### Table of gap between filled and empty levels, change in volume per atom and distance to the site's neighbours for point defects in crystals that contain oxygen

The table lists the gap between filled and empty levels, change in volume per atom and distance to the site's neighbours of 12 point defects in crystals that contain oxygen, as calculated with WC in GPAW.

| crystal | crystal structure | defect | gap between filled and empty levels (eV) | change in volume (%) | mean distance to neighbours (Å) |
|---|---|---|---|---|---|
| Y2O3 | P-3m1 | 11.1% As | 0.00 | 16.840 | 2.737 |
| CsSbO3 | cubic perovskite | 25% Sn | 0.00 | 1.036 | 2.134 |
| CaLi2SiO4 | I-42m | Ge-doped, cell of 32 atoms | 4.76 | 1.565 | 1.776 |
| WO3 | ReO3 type | 16.7% N | 0.00 | 2.123 | 1.942 |
| HfO2 | P4_2/nmc | 25% W | 0.85 | −2.668 | 2.037 |
| In2CdO4 | spinel | 25% Ga | 1.01 | −4.305 | 2.052 |
| ZnO | zinc blende | 12.5% Pb | 0.70 | 7.925 | 2.241 |
| LiH2BrO | Cmcm | 25% Te | 0.00 | 4.195 | 2.444 |
| LiNbO2 | P6_3/mmc | 25% Se | 0.91 | 19.532 | 2.610 |
| TiSi2O6 | C222 | 16.7% F | 0.00 | 0.468 | 1.773 |
| CaSb2O6 | P-31m | 16.7% N | 0.97 | 1.657 | 2.070 |
| HfSiO4 | Cmmm | 25% Cl | 0.00 | 26.033 | 2.648 |

Values of distance to the site's neighbours extend from 1.773 Å, calculated for TiSi2O6 with 16.7% F, up to 2.737 Å, calculated for Y2O3 with 11.1% As. In most cases, the change in volume per atom is larger where the distance to the site's neighbours is larger. One departure is seen for CsSbO3 with 25% Sn, whose distance to the site's neighbours of 2.134 Å is larger than the 1.942 Å of WO3 with 16.7% N, while its change in volume per atom of 1.036 % is smaller than the 2.123 % of WO3 with 16.7% N. A further exception is formed by In2CdO4 with 25% Ga and Ge-doped CaLi2SiO4: In2CdO4 with 25% Ga has the larger distance to the site's neighbours of the two (2.052 Å against 1.776 Å), yet its change in volume per atom is smaller than that of Ge-doped CaLi2SiO4 (−4.305 % against 1.565 %).